# Calculated minimum direct gap, effective electron mass, mean nearest-neighbour distance and formation energy for crystals of space group Amm2

This page collects 16 crystals of space group Amm2 together with their minimum direct gap, effective electron mass, mean nearest-neighbour distance and formation energy, which we calculated with PBE using VASP.

| crystal | minimum direct gap (eV) | electron mass (mₑ) | mean nearest-neighbour distance (Å) | formation energy (eV/atom) |
|---|---|---|---|---|
| GeSnC14 | 1.860 | 0.5 | 1.64 | 0.852 |
| Al4SbAs2P | 0.679 | 0.1 | 2.46 | -0.393 |
| CsNa2S3 | 1.753 | 0.5 | 2.59 | -0.801 |
| KSn2BiO6 | 1.759 | 0.3 | 2.16 | -1.510 |
| NaLaHf2S6 | 1.413 | 0.4 | 2.55 | -1.544 |
| TaNbTl6O8 | 1.174 | 0.6 | 2.21 | -1.581 |
| KLaSn2O6 | 1.673 | 0.2 | 2.21 | -2.112 |
| Li8SiGeO8 | 4.473 | 0.6 | 1.82 | -2.201 |
| KTi2BiO6 | 2.963 | 2.6 | 2.00 | -2.449 |
| Sr2HfPbO6 | 1.109 | 0.2 | 2.19 | -2.487 |
| Ca2ZrSnO6 | 3.083 | 0.5 | 2.08 | -2.657 |
| Mg2ZrTiO6 | 3.096 | 0.5 | 1.93 | -2.787 |
| KZr2AlO6 | 3.536 | 0.6 | 1.98 | -2.855 |
| Zr3GeO8 | 2.569 | 0.8 | 1.97 | -2.866 |
| KLuTi2O6 | 2.914 | 1.9 | 1.99 | -2.991 |
| KYHf2O6 | 4.497 | 1.2 | 2.14 | -3.240 |

As a rule of thumb for this table, a larger mean nearest-neighbour distance goes along with a smaller minimum direct gap, though not in every case. The tendency does not hold for KYHf2O6 and GeSnC14. Although the mean nearest-neighbour distance of KYHf2O6 is larger (2.14 Å against 1.64 Å), its minimum direct gap is larger than that of GeSnC14 (4.497 eV against 1.860 eV).

KSn2BiO6 and KYHf2O6 have nearly the same mean nearest-neighbour distance, 2.16 Å and 2.14 Å, yet their minimum direct gap differs clearly, at 1.759 eV and 4.497 eV. The largest mean nearest-neighbour distance in the table belongs to CsNa2S3 (2.59 Å), and the smallest to GeSnC14 (1.64 Å).